Below are the outward shift of the neighbours, defect formation energy and density of states near the Fermi level of 8 point defects in crystals that contain silicon, all computed with LDA using CP2K.

\begin{tabular}{lrrrrr}
\hline
crystal & crystal structure & defect & mean outward shift of neighbours (Å) & defect formation energy (eV) & DOS within 0.4 eV of the Fermi level (states/eV per atom) \\
\hline
Si4Ge3Sn & P3m1 & Ge vacancy (next to 4 Si), cell of 31 atoms & -0.143 & 3.2 & 0.176 \\
Si2C & P3m1 & C vacancy (site 2 of 2), cell of 23 atoms & -0.089 & 3.4 & 0.295 \\
Zr4Co7Si6 & Im-3m & Zr vacancy, cell of 33 atoms & -0.084 & 4.2 & 0.486 \\
CoNiSi4 & R-3m & Ni vacancy, cell of 23 atoms & -0.060 & 2.8 & 0.259 \\
SiGe2Sn & P3m1 & Si-on-Ge antisite (site 4 of 4), cell of 32 atoms & -0.033 & 0.1 & 0.148 \\
CoSi2 & fluorite & Co vacancy, cell of 23 atoms & -0.019 & 2.5 & 0.332 \\
Si2GeC & P-4m2 & Ge-on-Si antisite, −1\% biaxial strain in the (001) plane, cell of 32 atoms & 0.070 & 0.5 & 0.141 \\
Si5Ge2SnC4 & Cm & C vacancy (site 2 of 4), cell of 23 atoms & 0.072 & 1.8 & 0.172 \\
\hline
\end{tabular}

A higher defect formation energy tends to go with a smaller outward shift of the neighbours. The Zr vacancy in Zr4Co7Si6 goes against this: its defect formation energy is higher than that of the Ge vacancy in Si4Ge3Sn (4.2 eV against 3.2 eV), yet its outward shift of the neighbours is larger (-0.084 Å against -0.143 Å).